# Crystals that contain hydrogen: Fermi velocity, density, volume per atom and density of states near the Fermi level

The table lists the Fermi velocity, density, volume per atom and density of states near the Fermi level of 13 crystals that contain hydrogen. All values were calculated with LDA in VASP 6.6.1.

| crystal | mean Fermi velocity (×10⁵ m/s) | density (g/cm³) | volume per atom (Å³) | DOS within 0.2 eV of the Fermi level (states/eV per atom) |
|---|---|---|---|---|
| TiH2 (I4/mmm) | 2.55 | 4.056 | 6.81 | 0.36 |
| TiH2 (fluorite) | 1.96 | 4.039 | 6.84 | 0.56 |
| HfH2 (I4/mmm) | 5.11 | 12.053 | 8.29 | 0.16 |
| ZrH2 (fluorite) | 2.63 | 5.814 | 8.88 | 0.45 |
| MoH (P4_2/mmc) | 5.16 | 8.804 | 9.14 | 0.53 |
| LuH2 (fluorite) | 7.10 | 9.870 | 9.93 | 0.19 |
| YH2 (fluorite) | 6.28 | 4.514 | 11.15 | 0.23 |
| GeH (P4_2/mmc) | 11.41 | 5.364 | 11.40 | 0.28 |
| LaH2 (fluorite) | 5.12 | 5.449 | 14.32 | 0.31 |
| Pb2HN (R-3m) | 8.55 | 10.907 | 16.34 | 0.24 |
| Hg2H (CdI2 type) | 11.50 | 13.518 | 16.47 | 0.24 |
| LaH (NiAs type) | 3.41 | 6.959 | 16.69 | 0.67 |
| Na2H (CdI2 type) | 7.63 | 1.348 | 19.30 | 0.17 |

- The range of Fermi velocity runs from 1.96 ×10⁵ m/s for TiH2 (fluorite) up to 11.50 ×10⁵ m/s for Hg2H.
- On the whole, the volume per atom and the Fermi velocity rise together, though not in every case.
- Compare LaH and LuH2. The volume per atom is 16.69 Å³ for LaH and 9.93 Å³ for LuH2, so LaH has the larger volume per atom. Still, its Fermi velocity of 3.41 ×10⁵ m/s is lower than the 7.10 ×10⁵ m/s of LuH2.
- Hg2H and LaH are almost level in volume per atom, at 16.47 Å³ and 16.69 Å³. In Fermi velocity they are well apart, at 11.50 ×10⁵ m/s and 3.41 ×10⁵ m/s.